Point defects in crystals that contain oxygen: calculated maximum shift of a host atom and defect formation energy

For 11 point defects in crystals that contain oxygen, the maximum shift of a host atom and defect formation energy were calculated with SevenNet-0+D3(BJ) in SevenNet. The results are given in the following table.

```
crystal,crystal structure,defect,max. shift of a host atom (Å),defect formation energy (eV)
BaSn2PbO6,Amm2,"Sn vacancy, cell of 29 atoms",0.93,7.311
K4Br2O,I4/mmm,"K interstitial, cell of 36 atoms",0.72,0.059
ZrHfO4,P-4m2,"Zr vacancy, cell of 23 atoms",0.51,15.785
ZnSnO3,R32,"Sn vacancy, cell of 39 atoms",0.30,9.886
Sc3GaO6,R-3,"Sc vacancy (site 2 of 2), cell of 39 atoms",0.27,12.477
BaSrTi2O6,R3m,"O vacancy (6-fold site), cell of 29 atoms",0.25,5.123
AlGaCu2O4,C2/m,"Al vacancy, +2.4% biaxial strain in the (10-10) plane, cell of 31 atoms",0.17,9.406
SrHfO3,Pnma,"H interstitial, cell of 41 atoms",0.14,1.810
GeO2,P4_2/mnm,"Ge vacancy, cell of 23 atoms",0.09,11.967
RbBe2BO3F2,R32,"B vacancy, cell of 35 atoms",0.08,10.955
Mg3Zn2O5,C2/m,"Mg-on-Zn antisite, cell of 30 atoms",0.04,-2.946
```

From these data, no systematic connection between defect formation energy and maximum shift of a host atom can be identified. Of the crystals in the table, the Sn vacancy in BaSn2PbO6 has the largest maximum shift of a host atom, at 0.93 Å, and the Mg-on-Zn antisite in Mg3Zn2O5 has the smallest, at 0.04 Å.